**Elastic constant C13 and elastic constant C44 across crystals that contain zinc**

The table below lists 19 crystals that contain zinc with their elastic constant C13 and elastic constant C44, all of them calculated with SevenNet-l3i5 in SevenNet.

\begin{tabular}{lrrr}
\hline
crystal & structure & C13 (GPa) & C44 (GPa) \\
\hline
Cs2Zn3N2O & P6/mmm & -1.6 & 2 \\
Na2ZnPt & P4/mmm & 25.4 & 12 \\
Zn2TeSe & P3m1 & 29.2 & 18 \\
MgZnSe2 & P6\_3mc & 31.9 & 14 \\
MgZn4Se5 & R3m & 35.1 & 16 \\
Mg2Zn2SeS3 & P3m1 & 39.4 & 17 \\
ZnCdGe2O6 & R3 & 45.3 & 20 \\
Ca6Ti2ZnCoO12 & R32 & 55.3 & 41 \\
ZnBeS2 & I-42d & 60.2 & 53 \\
MgZnF4 & P-42\_1m & 69.2 & 41 \\
CaZnCdO3 & P3m1 & 76.7 & 20 \\
Sc2ZnAl & P4/mmm & 77.7 & 44 \\
Zn2AgAuPd2 & P-6m2 & 78.1 & 13 \\
MgZnSn2O6 & R3 & 79.1 & 42 \\
Mg2MnZnO4 & P4mm & 98.2 & 76 \\
Zn4SiGeO8 & I-4 & 107.3 & 60 \\
HfZn2SnO6 & R3 & 108.3 & 66 \\
Sc2ZnGeN4 & P-6m2 & 121.1 & 61 \\
MgZn2SiO5 & P4/nmm & 125.6 & 58 \\
\hline
\end{tabular}

- The elastic constant C13 and the elastic constant C44 go the same way on the whole, in that the higher the one, the higher the other, as a rule rather than without fail.
- The tendency does not hold for every pair. Zn2AgAuPd2 has the higher elastic constant C13 (78.1 GPa against 45.3 GPa for ZnCdGe2O6), yet its elastic constant C44 of 13 GPa is lower than that of ZnCdGe2O6, at 20 GPa.
- Sc2ZnAl and Zn2AgAuPd2 have nearly the same elastic constant C13, 77.7 GPa and 78.1 GPa, yet their elastic constants C44 are clearly apart, at 44 GPa and 13 GPa.